This table covers 10 crystals that contain copper. For each, the elastic constant C44, density and shear modulus were computed with SevenNet-0. SevenNet was used.

```
crystal              structure  C44 (GPa)  density (g/cm³)  shear modulus (GPa)
Li3Cu               Cu3Au type         10             2.31                    7
BaCuF3        cubic perovskite         10             5.55                   14
SrGdCu10                P6/mmm         35             7.83                   33
Nb2Al5Cu2Rh5              P4mm         40             8.12                   33
CoNiCu2                  I-4m2         63             8.92                   46
CuAuSn2                  P-3m1         19             9.71                   15
CoNiCuRu                 I-4m2         57             9.88                   41
Cu5Pt3                   P-6m2         24            13.23                   28
CuPt2Mo2                  I4mm         75            14.50                   55
TaCuW2                    P4mm         45            16.42                   30
```

When the crystals are compared, a higher shear modulus is usually matched by a higher elastic constant C44. One exception is SrGdCu10 compared with TaCuW2: SrGdCu10 has the higher shear modulus of the two (33 GPa against 30 GPa), yet its elastic constant C44 is lower (35 GPa against 45 GPa).